Maximum atomic spin moment and mean nearest-neighbour distance of crystals that contain nickel, calculated

The table gives maximum atomic spin moment and mean nearest-neighbour distance of 6 crystals that contain nickel. These are calculated values, obtained with PBE in VASP 6.6.1.

| crystal | structure | max. spin moment of an atom (μB) | mean nearest-neighbour distance (Å) |
|---|---|---|---|
| MgMn3Ni8Sn4 | Pm-3m | 3.537 | 2.6097 |
| VNi2RuSi8 | P4/mmm | 1.183 | 2.3759 |
| Ni3Cu | Cu3Au type | 0.494 | 2.5056 |
| Ni3Pd | R-3m | 0.731 | 2.5015 |
| MnFeNi2 | I4/mmm | 3.234 | 2.5291 |
| TlNiO3 | R3c | 0.398 | 2.0088 |

Sorting by maximum atomic spin moment roughly sorts by mean nearest-neighbour distance too. A larger maximum atomic spin moment mostly means a larger mean nearest-neighbour distance. VNi2RuSi8 and Ni3Cu do not fit. With 1.183 μB against 0.494 μB, VNi2RuSi8 has the larger maximum atomic spin moment. Its mean nearest-neighbour distance, 2.3759 Å, is nonetheless smaller than that of Ni3Cu, 2.5056 Å.